**Band gap, density, transverse speed of sound and volume per atom for a set of crystals that contain aluminium**

The following table gives calculated values for 9 crystals that contain aluminium: the band gap, density, transverse speed of sound and volume per atom, obtained with PBEsol in VASP.

| crystal | structure | band gap (eV) | density (g/cm³) | transverse speed of sound (km/s) | volume per atom (Å³) |
|---|---|---|---|---|---|
| Al3BAsP3 | Pmm2 | 0.6 | 2.90 | 4.20 | 18.61 |
| AlB2As3 | Imm2 | 0.3 | 4.61 | 4.08 | 16.41 |
| Al2Ga2SbAs3 | Cmm2 | 0.4 | 4.62 | 2.85 | 24.28 |
| TiAlN2 | P4/mmm | 0.0 | 4.78 | 6.43 | 8.92 |
| AlCd2AgSe4 | I-42m | 0.7 | 5.37 | 1.76 | 26.13 |
| ScAlIn2 | P4/mmm | 0.0 | 6.18 | 2.51 | 20.25 |
| TaAl5CuMo | P4/mmm | 0.0 | 6.62 | 3.78 | 14.91 |
| Al4NiPtIrRu | Pmmm | 0.0 | 10.39 | 2.98 | 13.08 |
| TaAlFe2 | Heusler | 0.2 | 10.63 | 3.74 | 12.48 |

The transverse speed of sound ranges from 1.76 km/s for AlCd2AgSe4 to 6.43 km/s for TiAlN2. Crystals with a larger volume per atom tend to have a lower transverse speed of sound, though not without exception.

Compare Al3BAsP3 with Al4NiPtIrRu: the volume per atom is larger for Al3BAsP3 (18.61 Å³) than for Al4NiPtIrRu (13.08 Å³), while the transverse speed of sound of Al3BAsP3 (4.20 km/s) is higher than that of Al4NiPtIrRu (2.98 km/s). This is an exception to the tendency. AlB2As3 and TaAlFe2 also go against the tendency. The volume per atom of AlB2As3 is larger, 16.41 Å³ compared with 12.48 Å³, but its transverse speed of sound is higher, with 4.08 km/s against 3.74 km/s for TaAlFe2.